### Minimum direct gap and mean nearest-neighbour distance for films that contain selenium

Covered here: 6 films that contain selenium, each with its minimum direct gap and mean nearest-neighbour distance as calculated by PBEsol+D3 in SIESTA.

```
crystal	crystal structure	film	minimum direct gap (eV)	mean nearest-neighbour distance (Å)
Li2Se(111)	antifluorite	6.9 Å	3.56	2.5206
Zn2TeSe(10-10)	–	7 Å, Se at the surface	2.15	2.4588
Hg5TeSe4(100)	I-4m2	6.6 Å	0.88	2.6560
GaCuSe2(110)	I-42d	5.9 Å	0.88	2.3805
Zn3Te2Se(11-20)	P3m1	6.4 Å	1.98	2.5225
MgZnSe2(11-20)	R3m	8.2 Å	2.49	2.4510
```

In this set, knowing the mean nearest-neighbour distance of a crystal says little about its minimum direct gap. At 2.6560 Å, the mean nearest-neighbour distance of Hg5TeSe4(100) is the largest listed. GaCuSe2(110) sits at the other end with 2.3805 Å. Similar mean nearest-neighbour distance need not mean similar minimum direct gap: Li2Se(111) (2.5206 Å, 3.56 eV) and Zn3Te2Se(11-20) (2.5225 Å, 1.98 eV) show this.